## Results for films with (110) faces: work function and density of states near the Fermi level

This section reports calculated work function and density of states near the Fermi level for 14 films with (110) faces. All values were obtained with r2SCAN as implemented in GPAW 26.7.0. All calculations were performed on structures that had been relaxed beforehand with PBE.

| crystal | crystal structure | film | work function (eV) | DOS within 0.2 eV of the Fermi level (states/eV per atom) |
|---|---|---|---|---|
| HfSi(110) | NiAs type | 9.7 Å | 4.57 | 0.26 |
| AlCu(110) | P4/mmm | 10.3 Å | 4.57 | 0.35 |
| AlCo(110) | CsCl type | 18.1 Å | 4.91 | 0.43 |
| HfN(110) | rock salt | 11.3 Å | 3.67 | 0.43 |
| LiGa2Ru(110) | Heusler | 10.7 Å | 4.27 | 0.44 |
| Li(110) | – | 7 Å, Li at the surface | 3.36 | 0.48 |
| AlGa2Co3(110) | – | 12 Å, Al at the surface | 4.92 | 0.53 |
| Mo6C5(110) | C2/m | 13.3 Å | 3.92 | 0.55 |
| YGe(110) | Cmcm | 12.0 Å | 2.38 | 0.59 |
| TaAlRu2(110) | – | 8 Å, Ta at the surface | 5.03 | 0.69 |
| W4Mo(110) | C2/m | 4.2 Å | 4.44 | 0.93 |
| Nb(110) | bcc | 18.7 Å | 4.59 | 1.35 |
| Ca2Li(110) | – | 7 Å, Ca at the surface | 3.70 | 1.39 |
| V(110) | bcc | 12.7 Å | 4.84 | 1.60 |

In this table, the density of states near the Fermi level shows no clear dependence on the work function. For HfSi(110) and Nb(110), the work function values of 4.57 eV and 4.59 eV are nearly equal, whereas the density of states near the Fermi level values of 0.26 states/eV per atom and 1.35 states/eV per atom are not.